## Maximum zone-centre phonon frequency without LO shift, volume per atom and minimum optical phonon frequency of crystals of space group R3m

Here are 12 crystals of space group R3m, and for each one we've got the maximum zone-centre phonon frequency without LO shift, volume per atom and minimum optical phonon frequency, computed with MACE-MPA-0 using MACE.

```
crystal      max. phonon at Γ, no LO shift (cm⁻¹)  volume per atom (Å³)  min. optical phonon at Γ (cm⁻¹)
AlBN2                                       963.1                   8.3                            295.9
ZnSiN2                                      966.5                  10.9                            153.7
CsLiNb2O6                                   830.1                  14.4                            101.5
ScGaN2                                      561.0                  13.2                             97.7
TiTaVC                                      578.7                  13.9                             69.5
Zr3Ta4C7                                    677.2                  11.9                             67.6
CdPbSeS                                     193.3                  25.2                             52.5
BePbS2                                      426.7                  22.5                             50.7
Al2GaIn4As7                                 332.5                  26.9                             25.1
Cu3Ag3Sn2                                   156.9                  17.1                             12.4
HfNb3WC5                                    663.4                  11.4                            -36.9
Hf2Si3Sn2C3                                 764.7                  16.4                            -48.7
```

Crystals with a higher maximum zone-centre phonon frequency without LO shift mostly have a smaller volume per atom. One exception is CsLiNb2O6 against HfNb3WC5: CsLiNb2O6 has the higher maximum zone-centre phonon frequency without LO shift (830.1 cm⁻¹ versus 663.4 cm⁻¹), but its volume per atom is larger, 14.4 Å³ versus 11.4 Å³. Compare Hf2Si3Sn2C3 with ScGaN2 as well: Hf2Si3Sn2C3 has a higher maximum zone-centre phonon frequency without LO shift, 764.7 cm⁻¹ against 561.0 cm⁻¹, and still its volume per atom of 16.4 Å³ is larger than the 13.2 Å³ we get for ScGaN2. Take the 3 crystals that contain nitrogen: mean maximum zone-centre phonon frequency without LO shift 830.2 cm⁻¹. The others: mean maximum zone-centre phonon frequency without LO shift 513.7 cm⁻¹. The highest maximum zone-centre phonon frequency without LO shift in the table belongs to ZnSiN2, at 966.5 cm⁻¹, and the lowest to Cu3Ag3Sn2, at 156.9 cm⁻¹.

So the negative numbers in the table aren't real negative frequencies. They mark imaginary ones, which means this form of the structure isn't stable.